Density, band gap and lattice parameter a of crystals of space group P-43m that contain palladium

For 8 crystals of space group P-43m that contain palladium, the table gives the density, band gap and lattice parameter a, as calculated with r2SCAN in the unnamed plane-wave code.

```
crystal      density (g/cm³)  band gap (eV)  a (Å)
In7Au4Pd               10.28           0.00  6.498
Ga3In5Pd4               8.28           0.00  6.236
Sc4Pd3PtSb4             7.68           0.22  6.345
Zr4Ni3PdSn4             7.90           0.36  6.179
Zr4NiPd3Sn4             8.09           0.42  6.300
Hf4PdPt3Ge4            12.24           1.01  6.129
Ti4PdPt3Ge4             9.30           1.05  5.940
Zr4PdPt3Ge4             9.56           1.08  6.161
```

The lattice parameter a is largest for In7Au4Pd (6.498 Å) and smallest for Ti4PdPt3Ge4 (5.940 Å). Lattice parameter a and band gap mostly run opposite: a larger lattice parameter a usually means a smaller band gap. Sc4Pd3PtSb4 and Ga3In5Pd4 go against this. Sc4Pd3PtSb4 has the larger lattice parameter a (6.345 Å against 6.236 Å), yet its band gap is larger: 0.22 eV against 0.00 eV. Zr4Ni3PdSn4 and Zr4PdPt3Ge4 have nearly the same lattice parameter a (6.179 Å and 6.161 Å) but clearly different band gaps: 0.36 eV and 1.08 eV. Along Ti4PdPt3Ge4 5.940 Å, Zr4PdPt3Ge4 6.161 Å, Hf4PdPt3Ge4 6.129 Å, where one element is replaced by the next in its group, the lattice parameter a goes up and down. Of the crystals, 3 contain germanium. Their mean lattice parameter a is 6.077 Å, against 6.312 Å for the others.